Calculated minimum optical phonon frequency, formation energy and volume per atom for crystals that contain hafnium

For 8 crystals that contain hafnium, the minimum optical phonon frequency, formation energy and volume per atom were calculated with PET-OMat-S+D3(BJ) using UPET 0.3.1. The results are collected in the following table.

| crystal | structure | min. optical phonon at Γ (cm⁻¹) | formation energy (eV/atom) | volume per atom (Å³) |
|---|---|---|---|---|
| HfSn2Se6 | C2/m | 33.2 | -0.664 | 25.407 |
| ZrHfSe2S2 | P3m1 | 29.5 | -1.515 | 23.053 |
| ZrHfSeS3 | Cm | 60.9 | -1.600 | 22.450 |
| ZrHf3SeS7 | Cm | 27.1 | -1.653 | 21.985 |
| Zr2Hf3SeS9 | Cm | 35.1 | -1.655 | 21.951 |
| Hf2As2S | P-3m1 | 40.8 | -0.806 | 20.840 |
| HfNiSi | half-Heusler | 251.5 | -0.838 | 15.552 |
| Hf5GeN8 | Pm | 67.7 | -1.376 | 15.181 |

The highest minimum optical phonon frequency in the table belongs to HfNiSi (251.5 cm⁻¹), whereas the lowest minimum optical phonon frequency is found for ZrHf3SeS7 (27.1 cm⁻¹). The data suggest an inverse link between minimum optical phonon frequency and volume per atom, in the sense that a smaller volume per atom is mostly found together with a higher minimum optical phonon frequency. A counterexample is provided by HfSn2Se6 and ZrHf3SeS7. The former has the higher minimum optical phonon frequency, 33.2 cm⁻¹ as opposed to 27.1 cm⁻¹, but the larger volume per atom, 25.407 Å³ as opposed to 21.985 Å³. Another case of this kind concerns ZrHfSeS3 and Zr2Hf3SeS9. The minimum optical phonon frequency of ZrHfSeS3, at 60.9 cm⁻¹, is higher than the 35.1 cm⁻¹ found for Zr2Hf3SeS9. Nevertheless, its volume per atom is larger, with 22.450 Å³ compared with 21.951 Å³. Separating out the 5 crystals that contain selenium gives a mean minimum optical phonon frequency of 37.2 cm⁻¹ for this subset and 120.0 cm⁻¹ for the others.